Computed densities of states near the Fermi level of crystals of three elements

Calculations with PBEsol in GPAW gave densities of states near the Fermi level for 9 crystals of three elements. The table collects the results. Before these calculations, all structures were relaxed with LDA. The mean atomic mass is not a calculated result. It follows from the formula.

| crystal | DOS within 0.2 eV of the Fermi level (states/eV per atom) | mean atomic mass (u) |
|---|---|---|
| VWO4 (Cmmm) | 0.55 | 50 |
| ZrPtSi2 (Pmn2_1) | 0.27 | 86 |
| Ni2SiGe (P2_1) | 0.34 | 55 |
| TiSiGe (C2/c) | 0.35 | 50 |
| CuAuSb2 (Cmmm) | 0.39 | 126 |
| Pt2SiGe (P2_1) | 0.30 | 123 |
| SiGe2Sn (P2) | 0.40 | 73 |
| Zr3Ti3Hg2 (R32) | 0.71 | 102 |
| Ga3CoAu (P3m1) | 0.24 | 93 |

Across this table, knowing the mean atomic mass of a crystal says little about its density of states near the Fermi level.